## Computed density and lattice parameter a for crystals of the CsCl type

The table collects the calculated density and lattice parameter a of 9 crystals of the CsCl type, obtained with PET-OMat-S as implemented in UPET. The mean atomic mass is not a result of the calculations but follows directly from the chemical formula.

```
crystal	density (g/cm³)	a (Å)	mean atomic mass (u)
GdMg	5.3	3.83	90.8
NiSi	6.4	2.82	43.4
TiIn	7.0	3.38	81.3
NbCo	8.5	3.09	75.9
InAg	8.5	3.51	111.3
ScPt	11.0	3.31	120.0
TiAu	11.6	3.27	122.4
FeW	14.6	3.01	119.8
RhW	15.5	3.13	143.4
```

A broad positive relation between density and mean atomic mass is seen: the crystals with a higher density mostly show a higher mean atomic mass. Counter to the trend, NbCo shows a mean atomic mass of 75.9 u, which is lower than the 90.8 u found for GdMg, even though NbCo has the higher density (8.5 g/cm³ against 5.3 g/cm³).

For GdMg, a higher mean atomic mass is found than for NbCo, yet its density is lower. Its atoms take up more room, at 28.2 Å³ against 14.8 Å³, and this accounts for the difference. The density is highest for RhW (15.5 g/cm³) and lowest for GdMg (5.3 g/cm³).